Crystals that contain lutetium, calculated bulk modulus, shear modulus, elastic constant C44 and Debye temperature

Calculations with SevenNet-l3i5 in SevenNet 0.13.0 gave bulk modulus, shear modulus, elastic constant C44 and Debye temperature for 12 crystals that contain lutetium, as tabulated below.

| crystal | structure | bulk modulus (GPa) | shear modulus (GPa) | C44 (GPa) | elastic Debye temperature (K) |
|---|---|---|---|---|---|
| LaLuAl2O6 | P4/mmm | 199.7 | 111.54 | 128 | 590 |
| LuNbSiGeO8 | I-4m2 | 204.5 | 85.69 | 81 | 560 |
| Lu2Mn2O7 | Fd-3m | 188.4 | 97.83 | 96 | 527 |
| LuY2ScO6 | R3 | 119.8 | 66.15 | 55 | 467 |
| LuGa2InO6 | P-3m1 | 167.1 | 73.16 | 95 | 462 |
| LuGa3O6 | R3 | 169.7 | 66.38 | 61 | 453 |
| La2LuScO6 | R3 | 103.8 | 51.51 | 41 | 382 |
| Lu2O3 | P-4m2 | 127.2 | 43.44 | 18 | 300 |
| LuAl2 | cubic Laves | 83.6 | 37.26 | 40 | 296 |
| LuYCu2 | Heusler | 73.0 | 25.11 | 24 | 217 |
| LuPd4P2 | P4_2/mnm | 128.1 | 23.35 | 28 | 207 |
| LuAu | CsCl type | 95.7 | 21.20 | 27 | 148 |

LaLuAl2O6 has the highest elastic constant C44, 128 GPa, and Lu2O3 the lowest, 18 GPa. In most pairs of crystals, the one with the higher shear modulus also has the higher elastic constant C44. Lu2O3 and LuPd4P2 do not fit this pattern. Shear modulus is higher for Lu2O3 (43.44 GPa against 23.35 GPa), while its elastic constant C44 is lower (18 GPa against 28 GPa). The 8 crystals that contain oxygen have a mean elastic constant C44 of 72 GPa. The others average 30 GPa.